We calculated the density, volume per atom and transverse speed of sound of 16 crystals of space group Cmmm with PET-OMat-S, using UPET, and list them in the table. The mean atomic mass in the table is not a result of the calculations but follows directly from the formula.

| crystal | mean atomic mass (u) | density (g/cm³) | volume per atom (Å³) | transverse speed of sound (km/s) |
|---|---|---|---|---|
| LaPd2Pt3 | 156.2 | 13.714 | 18.910 | 2.033 |
| LaCu2Pt3 | 141.9 | 13.323 | 17.683 | 2.017 |
| Ag2Ir3Ru5 | 129.8 | 14.643 | 14.717 | 2.733 |
| Hf4CN | 123.3 | 12.863 | 15.921 | 2.736 |
| Hf3CN2 | 95.9 | 13.319 | 11.958 | 3.504 |
| CuAg2Rh | 95.5 | 10.317 | 15.379 | 2.017 |
| BaZrInSi2 | 79.9 | 5.357 | 24.771 | 1.738 |
| Al3PtRu2 | 79.7 | 9.614 | 13.766 | 3.321 |
| HfTi2N | 72.1 | 8.030 | 14.902 | 3.157 |
| TiNb | 70.4 | 6.609 | 17.685 | 1.943 |
| Hf2TiVN4 | 64.0 | 9.972 | 10.653 | 3.650 |
| ZrTi2N3 | 38.2 | 5.978 | 10.600 | 4.804 |
| YSc2AlN4 | 32.7 | 4.693 | 11.581 | 5.042 |
| YAl3N4 | 28.2 | 4.640 | 10.104 | 5.380 |
| MgAl3 | 26.3 | 2.456 | 17.791 | 3.342 |
| LiFeF4 | 23.1 | 3.366 | 11.411 | 2.444 |

Crystals with a higher transverse speed of sound tend to have a smaller volume per atom. Not every pair fits, however. Compared with LiFeF4, MgAl3 has the higher transverse speed of sound, 3.342 km/s against 2.444 km/s, and still its volume per atom of 17.791 Å³ is larger than the 11.411 Å³ of LiFeF4. The mean transverse speed of sound is 4.039 km/s for the 7 crystals that contain nitrogen and 2.399 km/s for those that do not. The highest transverse speed of sound belongs to YAl3N4 (5.380 km/s) and the lowest to BaZrInSi2 (1.738 km/s).